Using VASP at the r2SCAN level, we obtain the mean nearest-neighbour distance, minimum direct gap and formation energy for 11 crystals of three elements. The table below summarizes them. We derive the mean atomic mass from the formula alone, not from the calculations.

```
crystal            mean nearest-neighbour distance (Å)  mean atomic mass (u)  minimum direct gap (eV)  formation energy (eV/atom)
ScBN2 (P3m1)                                     1.692                  20.9                    2.496                       -0.84
ScAsO4 (Cmmm)                                    1.869                  30.6                    1.438                       -2.36
BaWO4 (I4_1/a)                                   1.952                  64.2                    5.166                       -2.88
HfSnO4 (I4_1/amd)                                1.962                  60.2                    3.166                       -2.64
SrHfO3 (R-3c)                                    2.166                  62.8                    4.793                       -3.75
GaAlP2 (Pmc2_1)                                  2.362                  39.7                    1.931                       -0.62
AlGaS2 (I4/mcm)                                  2.433                  40.2                    0.520                       -0.83
GaIn4As5 (I-4)                                   2.552                  90.4                    0.208                       -0.40
Zr2HfS6 (P-3m1)                                  2.555                  61.5                    0.557                       -1.50
LiInSe2 (I4/mcm)                                 2.766                  69.9                    1.910                       -0.87
ZnPb4Te5 (C2/m)                                  3.006                 153.2                    0.894                       -0.42
```

The table shows a general tendency for the mean atomic mass to rise as the mean nearest-neighbour distance rises. Compare AlGaS2 with BaWO4. The mean nearest-neighbour distance of AlGaS2 is larger (2.433 Å against 1.952 Å), while its mean atomic mass is lower (40.2 u against 64.2 u). A comparison of GaAlP2 with HfSnO4 gives one more exception. The mean nearest-neighbour distance is larger for GaAlP2 (2.362 Å) than for HfSnO4 (1.962 Å), but the mean atomic mass is lower for GaAlP2 (39.7 u) than for HfSnO4 (60.2 u). The mean nearest-neighbour distance spans a range from 1.692 Å for ScBN2 to 3.006 Å for ZnPb4Te5.